# Calculated gap between filled and empty levels and maximum atomic spin moment of aluminium vacancies in crystals that contain oxygen

To get a feel for how such data can be read, we start from a table of 8 aluminium vacancies in crystals that contain oxygen. Their gap between filled and empty levels and maximum atomic spin moment were calculated with r2SCAN in VASP 6.6.1.

```
crystal	crystal structure	defect	gap between filled and empty levels (eV)	max. spin moment of an atom (μB)
Na3LiAl4O8	C2	Al vacancy (site 1 of 3), cell of 31 atoms	0.195	0.620
Al3InO6	R3	Al vacancy (site 2 of 3), cell of 39 atoms	0.080	0.526
ZnAl3GaCdO8	R3m	Al vacancy, cell of 27 atoms	0.000	0.525
AlGaO3	R3c	Al vacancy, cell of 39 atoms	0.158	0.518
Al3GaO6	R3	Al vacancy (site 1 of 3), cell of 39 atoms	0.141	0.508
Sc2AlInO6	R3	Al vacancy, cell of 39 atoms	0.435	0.500
LuAl3O6	R3	Al vacancy (site 1 of 3), cell of 39 atoms	0.779	0.478
Al2O3	R-3	Al vacancy (site 1 of 3), cell of 39 atoms	0.000	0.320
```

The gap between filled and empty levels and the maximum atomic spin moment do not seem to follow each other in any clear way for the crystals listed. Of all the crystals listed, the Al vacancy in Na3LiAl4O8 has the largest maximum atomic spin moment (0.620 μB) and the Al vacancy in Al2O3 the smallest (0.320 μB).